Selected crystals of space group P6_3mc that contain carbon and their calculated density of states near the Fermi level and lattice parameter a

Listed below are 10 crystals of space group P6_3mc that contain carbon together with their density of states near the Fermi level and lattice parameter a. These quantities were computed with r2SCAN, and the calculations were run in the unnamed code. The mean atomic mass requires no calculation of the crystal, since it is fixed by the chemical formula.

| crystal | mean atomic mass (u) | DOS within 0.2 eV of the Fermi level (states/eV per atom) | a (Å) |
|---|---|---|---|
| MoC | 53.98 | 0.4 | 3.523 |
| YNbInC | 77.16 | 0.3 | 3.348 |
| ZrTaAlC | 77.79 | 0.3 | 3.180 |
| TiNbAlC | 44.94 | 0.3 | 3.067 |
| NbAlWC | 78.93 | 0.4 | 3.050 |
| TiAlMoC | 45.70 | 0.4 | 3.017 |
| NbCrAlC | 45.97 | 0.5 | 2.986 |
| TaCrAlC | 67.98 | 0.5 | 2.981 |
| CrAlMoC | 46.73 | 0.6 | 2.923 |
| CrAlWC | 68.71 | 0.6 | 2.920 |

The lattice parameter a ranges from 2.920 Å for CrAlWC to 3.523 Å for MoC. A higher density of states near the Fermi level is, for the most part, accompanied by a smaller lattice parameter a. MoC and TiNbAlC do not follow the tendency. The density of states near the Fermi level is 0.4 states/eV per atom for MoC and 0.3 states/eV per atom for TiNbAlC, so higher for MoC, while the lattice parameter a of MoC (3.523 Å) is larger than that of TiNbAlC (3.067 Å). The 4 crystals that contain chromium have a mean lattice parameter a of 2.953 Å, while the remaining crystals have a mean of 3.197 Å.